Crystals that contain tin: volume per atom, formation energy and density

Below you'll find the volume per atom, formation energy and density of 14 crystals that contain tin. Everything was calculated in MACE at the MACE-MPA-0+D3(BJ) level. Just to be clear, the mean atomic mass comes from the formula, not from the calculations.

```
crystal       structure  volume per atom (Å³)  formation energy (eV/atom)  density (g/cm³)  mean atomic mass (u)
GeSnBi4Se8           Cm                  27.3                     −0.4087              7.2                   119
HfSnO4             P2/c                  13.9                     −2.7735              7.2                    60
Ce2SnPbO6            R3                  16.6                     −2.6066              7.0                    70
Hg2GeSnAs4          I-4                  27.0                      0.0678              6.9                   112
HfPtSnS6             Cm                  20.7                     −0.8629              6.1                    76
KYSn2O6           I-42m                  13.0                     −2.3101              5.9                    46
SnSiO4         I4_1/amd                  10.8                     −2.3327              5.4                    35
CaSnO3              R3m                  13.5                     −2.3727              5.1                    41
Li2SnO3          Cmc2_1                  11.9                     −1.9850              4.2                    30
HfSiSnO6             P2                  19.9                     −2.5890              3.9                    47
Cs2Sn2Br3Cl3      P-4m2                  36.6                     −1.5929              3.9                    85
SnSiO4               Cc                  16.2                     −2.2209              3.6                    35
SnSiO4             P321                  19.4                     −2.1980              3.0                    35
Si2GeSnO8            P3                  18.3                     −2.2847              2.8                    31
```

Cs2Sn2Br3Cl3 has the largest volume per atom here, 36.6 Å³. At the other end is SnSiO4 (I4_1/amd), with 10.8 Å³. In most cases, a crystal with a larger volume per atom also has a higher mean atomic mass. Si2GeSnO8 and KYSn2O6 don't follow the trend. The volume per atom of Si2GeSnO8 is 18.3 Å³, that of KYSn2O6 13.0 Å³, yet Si2GeSnO8 has the lower mean atomic mass: 31 u against 46 u. Take the 10 crystals that contain oxygen: mean volume per atom 15.3 Å³. The others: mean volume per atom 27.9 Å³.